**A comparison of maximum atomic spin moment and band gap across crystals of space group R-3**

Calculations with HSE06 in the unnamed code provide the maximum atomic spin moment and band gap of 7 crystals of space group R-3, which are set out in the table below. Structural relaxation had been performed earlier with PBEsol, and the resulting crystal structures were used as they were. The column of mean atomic masses stands apart from the rest, as these values follow from the formula rather than from the calculations.

```
crystal	max. spin moment of an atom (μB)	band gap (eV)	mean atomic mass (u)
CdMoF6	1.291	2.284	40.29
TiNiO3	1.689	3.707	30.91
La2MgMnO6	2.703	3.990	45.31
La2MnCdO6	2.756	3.527	54.12
La2MnZnO6	2.732	3.347	49.41
CrCdF6	1.743	3.167	34.80
CaLa2MnO6	2.747	4.286	46.88
```

Of all the crystals listed, La2MnCdO6 shows the largest maximum atomic spin moment (2.756 μB), while the smallest maximum atomic spin moment belongs to CdMoF6 (1.291 μB). The maximum atomic spin moment and the mean atomic mass broadly move together in this set, so that crystals with a larger maximum atomic spin moment mostly show a higher mean atomic mass as well. TiNiO3 runs against this tendency: its maximum atomic spin moment of 1.689 μB is larger than that of CdMoF6 (1.291 μB), yet its mean atomic mass, 30.91 u, is lower than the 40.29 u found for CdMoF6. For the 4 crystals that contain lanthanum, the maximum atomic spin moment averages 2.734 μB, whereas for the remaining crystals it averages 1.574 μB.